Maximum gap near the Fermi level, outward shift of the neighbours and defect formation energy of point defects in crystals that contain silicon

This table holds 8 point defects in crystals that contain silicon. For each one it gives the maximum gap near the Fermi level, outward shift of the neighbours and defect formation energy, as calculated with PBEsol in GPAW 26.7.0.

```
crystal    crystal structure                                                                                      defect  max. gap near the Fermi level (eV)  mean outward shift of neighbours (Å)  defect formation energy (eV)
Si2GeSnC4                 Pm                                                         Ge-on-Sn antisite, cell of 32 atoms                                 1.0                                 -0.12                          -1.4
SnSiO4                  Cmmm  O vacancy (next to 1 Si and 2 Sn), +1% biaxial strain in the (001) plane, cell of 23 atoms                                 2.2                                 -0.10                           3.8
BeSiAs2                I-42d                                                                As vacancy, cell of 31 atoms                                 0.3                                  0.02                           3.2
SiGe                    P3m1                                           Ge-on-Si antisite (site 1 of 4), cell of 32 atoms                                 0.3                                  0.03                           0.1
SiGe4                   C2/m                                                         Ge-on-Si antisite, cell of 30 atoms                                 0.3                                  0.04                           0.0
Si3Ge3N8                  R3                                                                Si vacancy, cell of 27 atoms                                 2.0                                  0.14                          10.3
SiC                   P6_3mc                                                  Si vacancy (site 2 of 3), cell of 47 atoms                                 0.4                                  0.26                           6.8
Si3N4                  I-43d                                                          Si-on-N antisite, cell of 28 atoms                                 1.8                                  0.33                           5.7
```

The Si-on-N antisite in Si3N4 has the largest outward shift of the neighbours in the table, 0.33 Å. The Ge-on-Sn antisite in Si2GeSnC4 has the smallest, -0.12 Å. Crystals with a higher defect formation energy mostly have a larger outward shift of the neighbours as well. There are exceptions. Among the departures from this tendency is the O vacancy in SnSiO4. Its defect formation energy of 3.8 eV exceeds the 0.0 eV of the Ge-on-Si antisite in SiGe4, whereas its outward shift of the neighbours (-0.10 Å) is smaller than the 0.04 Å found for the Ge-on-Si antisite in SiGe4. These are neutral defects. The energies are given for atoms exchanged with the pure elements.